The table below holds the mean nearest-neighbour distance, net spin moment per atom, degree of spin polarisation near the Fermi level and density of 8 crystals of space group F-43m. All values were calculated with PBE in VASP.

| crystal | mean nearest-neighbour distance (Å) | net moment per atom (μB) | degree of spin polarisation (%) | density (g/cm³) |
|---|---|---|---|---|
| GdZnHgPt | 2.988 | 1.8 | 1.76 | 12.5 |
| GaFeNiPt | 2.596 | 0.8 | 50.81 | 11.7 |
| TiCu4W | 2.557 | 0.3 | 5.32 | 10.1 |
| ZrNbFe4 | 2.580 | 0.9 | 31.77 | 8.2 |
| VFeNiGe | 2.510 | 0.3 | 44.00 | 8.1 |
| ScNbFe4 | 2.572 | 1.0 | 14.93 | 7.4 |
| BaSrCrBiO6 | 2.145 | 0.1 | 93.94 | 6.6 |
| PrYAl4 | 2.969 | 0.4 | 61.32 | 4.5 |

Where the density is higher, the degree of spin polarisation near the Fermi level is mostly lower. The tendency does not hold for GaFeNiPt and ScNbFe4: the density of GaFeNiPt is higher (11.7 g/cm³ against 7.4 g/cm³), but its degree of spin polarisation near the Fermi level, 50.81 %, is higher than that of ScNbFe4, 14.93 %. In the table, the highest density belongs to GdZnHgPt (12.5 g/cm³) and the lowest density to PrYAl4 (4.5 g/cm³). Calculations of this kind do not show whether all of these crystals can be made, and some exist only on paper.